For this exercise, the minimum direct gap, formation energy and effective electron mass of 10 crystals that contain barium were calculated with PBE, using GPAW, and collected in the table below. We obtained the mean atomic mass from the formula of each crystal, not from the calculations.

| crystal | minimum direct gap (eV) | formation energy (eV/atom) | electron mass (mₑ) | mean atomic mass (u) |
|---|---|---|---|---|
| Ba3Ti2SnO9 (Pmm2) | 2.51 | -2.765 | 1.037 | 51.36 |
| Ba2Hf3PbO9 (P4/mmm) | 3.44 | -3.029 | 0.915 | 77.42 |
| BaCaTiSnO6 (I-4) | 2.73 | -2.598 | 0.667 | 44.00 |
| BaCaO2 (P-6m2) | 2.92 | -2.527 | 0.657 | 52.35 |
| Ba3Zr2TiO9 (P-3m1) | 2.70 | -3.210 | 0.645 | 52.42 |
| BaSrZr2O6 (R3m) | 3.27 | -3.272 | 0.532 | 50.34 |
| Ba2SrZr3O9 (P-3m1) | 3.41 | -3.278 | 0.507 | 52.00 |
| Ba2MgF6 (P-3m1) | 5.58 | -3.587 | 0.498 | 45.88 |
| BaCaYBiO6 (F-43m) | 2.23 | -2.306 | 0.388 | 57.13 |
| BaCdSn2O6 (R3) | 1.46 | -1.753 | 0.218 | 58.32 |

In this table, the minimum direct gap and the effective electron mass showed no clear relation to each other. The 3 crystals that contain titanium had a mean effective electron mass of 0.783 mₑ, against 0.531 mₑ for the rest.